Fermi velocity, density and formation energy of crystals of three elements

Below are Fermi velocity, density and formation energy of 6 crystals of three elements. All values were calculated in GPAW with PBE.

```
crystal,mean Fermi velocity (×10⁵ m/s),density (g/cm³),formation energy (eV/atom)
Ti2AlAg (P4/mmm),2.7,5.755,-0.19
Co2AgSn (Heusler),2.7,9.736,0.23
HfVN2 (P-6m2),3.2,10.388,-1.17
ZnGeTe2 (R-3m),7.0,6.464,-0.13
LiAl2Ni (Heusler),9.3,3.875,-0.47
LiZnB2 (P-6m2),10.4,3.731,0.13
```

Co2AgSn has the highest formation energy (0.23 eV/atom), HfVN2 the lowest formation energy (−1.17 eV/atom). Formation energy and density show no clear relation in this table.